The table below lists the distance to the site's neighbours and substitution energy of 17 lanthanum-doped crystals, all calculated with PET-OMat-S in UPET 0.3.1.

```
crystal    crystal structure                      defect  mean distance to neighbours (Å)  substitution energy (eV)
BaMg2               P6_3/mmc  La-doped, cell of 36 atoms                           3.8171                     0.185
Ba3Al3Ga2           P6_3/mmc  La-doped, cell of 32 atoms                           3.5428                    -0.497
SrAl4                 I4/mmm  La-doped, cell of 25 atoms                           3.4794                    -0.616
SrAlGaTe4               I222  La-doped, cell of 28 atoms                           3.4353                     0.102
BaCuRuAs2              I-4m2  La-doped, cell of 25 atoms                           3.3523                    -0.115
ThPt2            cubic Laves  La-doped, cell of 24 atoms                           3.2924                    -0.317
SrB4S7                Pmn2_1  La-doped, cell of 48 atoms                           3.2580                    -0.278
GdCo5                 P6/mmm  La-doped, cell of 36 atoms                           3.1027                     0.366
ThSc3As4               Pm-3m  La-doped, cell of 32 atoms                           2.8593                    -0.030
Sr2ZrHfO6               I4/m  La-doped, cell of 40 atoms                           2.6465                    -0.649
Sc2O3                   C2/m  La-doped, cell of 30 atoms                           2.3938                     1.339
ScNbO4                  P2/c  La-doped, cell of 24 atoms                           2.3902                     0.269
MgHfTiO5                C2/m  La-doped, cell of 48 atoms                           2.3737                     3.065
MgZnO2                P4/mmm  La-doped, cell of 32 atoms                           2.3652                     1.062
Ti3AlC                 Pm-3m  La-doped, cell of 40 atoms                           2.3476                     3.235
MgZnCd2O4               P3m1  La-doped, cell of 32 atoms                           2.2819                    -1.468
KBa4Sb3O                Fmmm  La-doped, cell of 36 atoms                           2.1405                    -0.317
```

No clear trend links the substitution energy to the distance to the site's neighbours among the entries listed. Of the crystals listed, La-doped Ti3AlC has the highest substitution energy, 3.235 eV, and La-doped MgZnCd2O4 the lowest, -1.468 eV. Each defect is neutral, and its energy is given for atoms exchanged with the pure elements.